### Degree of spin polarisation near the Fermi level and maximum atomic spin moment of crystals that contain germanium

GPAW 26.7.0 calculations with SCAN gave the degree of spin polarisation near the Fermi level and maximum atomic spin moment of the 7 crystals that contain germanium set out in the table. Before these calculations, all structures were relaxed with PBE. Unlike the other columns, the mean atomic mass is not a computed quantity but follows from the formula.

```
crystal    structure  mean atomic mass (u)  degree of spin polarisation (%)  max. spin moment of an atom (μB)
FeGe          P6/mmm                    64                             0.02                               2.2
VFeIrGe        F-43m                    93                             9.12                               2.2
FeGe     zinc blende                    64                            23.84                               2.7
FeGe       NiAs type                    64                            23.99                               2.0
FeGe           P2_13                    64                            42.48                               1.9
FeGe        P6_3/mmc                    64                            45.07                               2.5
VFeCoGe        F-43m                    60                            90.15                               1.3
```

Degree of spin polarisation near the Fermi level runs from 0.02 % for FeGe (P6/mmm) up to 90.15 % for VFeCoGe. Where the mean atomic mass is higher, the degree of spin polarisation near the Fermi level is mostly lower, though not in every case. VFeIrGe goes against this: its mean atomic mass is higher than that of FeGe (P6/mmm) (93 u against 64 u), yet its degree of spin polarisation near the Fermi level is higher (9.12 % against 0.02 %).